**Calculated ionisation energy, mean nearest-neighbour distance and electron affinity of sheets that contain nickel**

For 11 sheets that contain nickel, the ionisation energy, mean nearest-neighbour distance and electron affinity listed here were calculated with PBEsol, using GPAW.

| crystal | ionisation energy (eV) | mean nearest-neighbour distance (Å) | electron affinity (eV) |
|---|---|---|---|
| NiI2 | 5.0 | 2.6892 | 4.88 |
| NiBr2 | 5.7 | 2.5012 | 5.12 |
| MnNi2Cl6 | 5.9 | 2.3779 | 5.46 |
| CoNi2Cl6 | 6.2 | 2.3623 | 5.91 |
| NiRuCl6 | 6.3 | 2.2767 | 5.86 |
| Zn3NiBr8 | 6.3 | 2.5523 | 5.33 |
| CdNi2Cl6 | 6.6 | 2.3883 | 5.42 |
| NiRuF6 | 6.9 | 1.9387 | 6.80 |
| NiPtO4 | 7.3 | 1.9076 | 6.68 |
| NiCl2O8 | 7.7 | 1.5103 | 6.28 |
| NiO2 | 8.1 | 1.8623 | 6.78 |

Across the table, the mean nearest-neighbour distance is largest for NiI2 (2.6892 Å) and smallest for NiCl2O8 (1.5103 Å). Crystals with a larger electron affinity mostly have a smaller mean nearest-neighbour distance. An exception appears with NiRuF6 and NiCl2O8. Although NiRuF6 has the larger electron affinity (6.80 eV against 6.28 eV), its mean nearest-neighbour distance of 1.9387 Å is larger than the 1.5103 Å of NiCl2O8.